## Niobium-doped crystals: computed change in volume per atom, distance to the site's neighbours and density of states near the Fermi level

The table lists 12 niobium-doped crystals. For each, it gives the change in volume per atom, distance to the site's neighbours and density of states near the Fermi level. The values were calculated with PBEsol in the unnamed plane-wave code.

```
crystal     crystal structure                      defect  change in volume (%)  mean distance to neighbours (Å)  DOS within 0.4 eV of the Fermi level (states/eV per atom)
V5Mo                    P-3m1  Nb-doped, cell of 36 atoms                 1.022                           2.6308                                                        1.4
TiCo3              Cu3Au type  Nb-doped, cell of 32 atoms                 0.597                           2.5204                                                        1.3
V3Si                    Pm-3n  Nb-doped, cell of 32 atoms                 1.329                           2.7546                                                        1.2
Ti5Si3               P6_3/mcm  Nb-doped, cell of 48 atoms                 0.369                           2.6133                                                        0.7
GaMo2C               P6_3/mmc  Nb-doped, cell of 32 atoms                 0.493                           2.1434                                                        0.6
W2B                    I4/mcm  Nb-doped, cell of 24 atoms                 0.594                           2.7696                                                        0.5
TiNiSi2                  Pmmm  Nb-doped, cell of 32 atoms                 0.729                           2.6625                                                        0.5
TiTaSi2                 P-6m2  Nb-doped, cell of 36 atoms                 0.037                           2.7998                                                        0.5
TaMoN2                    P-6  Nb-doped, cell of 36 atoms                 0.334                           2.1470                                                        0.5
In                     I4/mmm  Nb-doped, cell of 32 atoms                −2.749                           3.1452                                                        0.5
WMoN2                  Pmc2_1  Nb-doped, cell of 32 atoms                 0.365                           2.1960                                                        0.4
Zr2HfTiSi4                 Pm  Nb-doped, cell of 32 atoms                 0.074                           2.7023                                                        0.3
```

Of all the crystals, Nb-doped V5Mo reached the highest density of states near the Fermi level: 1.4 states/eV per atom. Nb-doped Zr2HfTiSi4 had the lowest density of states near the Fermi level: 0.3 states/eV per atom. We saw a tendency in the table. Where the density of states near the Fermi level was higher, the change in volume per atom was mostly larger too. An exception appeared with Nb-doped Ti5Si3. Its density of states near the Fermi level of 0.7 states/eV per atom exceeded the 0.5 states/eV per atom of Nb-doped TiNiSi2. Its change in volume per atom of 0.369 % was nonetheless smaller than that of Nb-doped TiNiSi2, which was 0.729 %.